The following 13 crystals of space group R-3m were calculated with LDA. The program was CP2K. The table shows their elastic constant C13, Young's modulus and elastic constant C11.

\begin{tabular}{lrrr}
\hline
crystal & C13 (GPa) & Young's modulus (GPa) & C11 (GPa) \\
\hline
NiO & 218 & 206.3 & 353.5 \\
Pb2SeS & 48 & 90.2 & 107.4 \\
AsP3 & 35 & 124.9 & 174.2 \\
As3P & 35 & 109.9 & 156.2 \\
CaGe2 & 33 & 92.9 & 112.2 \\
MnBi2Te2Se2 & 33 & 67.2 & 90.3 \\
Sb2Se3 & 31 & 74.1 & 103.0 \\
Sb2Te3 & 30 & 65.8 & 85.3 \\
Sb2S3 & 29 & 79.0 & 114.8 \\
In2GeTe4 & 26 & 40.6 & 78.5 \\
In2Se3 & 26 & 57.8 & 108.4 \\
Y2Se3 & 15 & 45.4 & 94.8 \\
La2GeI2 & 13 & 37.5 & 64.0 \\
\hline
\end{tabular}

The Young's modulus and the elastic constant C13 tend to rise together. Where the Young's modulus is higher, the elastic constant C13 is mostly higher too. Sb2S3 is an exception. Its Young's modulus is higher than that of MnBi2Te2Se2 (79.0 GPa against 67.2 GPa). Yet its elastic constant C13, 29 GPa, is lower than that of MnBi2Te2Se2, 33 GPa. Going down the group in the series Sb2S3 29 GPa, Sb2Se3 31 GPa, Sb2Te3 30 GPa, the elastic constant C13 changes direction along the way. Of all entries, NiO has the highest elastic constant C13 (218 GPa). At the other end stands La2GeI2, with 13 GPa.